The minimum optical phonon frequency, volume per atom and shear modulus of 12 crystals that contain aluminium are tabulated below. I obtained them from calculations with LDA, carried out in CP2K.

\begin{tabular}{lrrrr}
\hline
crystal & structure & min. optical phonon at Γ (cm⁻¹) & volume per atom (Å³) & shear modulus (GPa) \\
\hline
AlIn2Sb2P & I-4m2 & 50.06 & 28.811 & 29 \\
AlIn2AsP2 & I-4m2 & 55.30 & 23.936 & 35 \\
Al2Ga2SbP3 & Pm & 64.29 & 21.672 & 46 \\
Al2InSb3 & Imm2 & 49.99 & 30.007 & 29 \\
Al4TeSeS2 & Pm & 55.02 & 24.989 & 13 \\
AlIn2SbAs2 & P3m1 & 34.85 & 27.797 & 27 \\
Al4P3N & P-43m & 153.21 & 16.967 & 59 \\
Al2GaSb2As & Cm & 62.82 & 26.085 & 36 \\
Al3PN2 & Imm2 & 188.00 & 12.738 & 85 \\
Al2SeS & P-3m1 & 23.19 & 22.364 & 20 \\
Al4SbAs3 & Cm & 61.71 & 23.748 & 40 \\
Al3P2N & P3m1 & 92.04 & 16.438 & 53 \\
\hline
\end{tabular}

- I find the highest shear modulus for Al3PN2, 85 GPa, and the lowest shear modulus for Al4TeSeS2, 13 GPa.
- Shear modulus and minimum optical phonon frequency broadly move together. Most crystals with a higher shear modulus also have a higher minimum optical phonon frequency.
- I find that Al2InSb3 and Al4TeSeS2 break the tendency. Al2InSb3 has the higher shear modulus (29 GPa to 13 GPa), while its minimum optical phonon frequency, 49.99 cm⁻¹, is lower than that of Al4TeSeS2, 55.02 cm⁻¹.
- Crystals that contain nitrogen (3 of them) average 66 GPa in shear modulus, while the remaining ones average 31 GPa.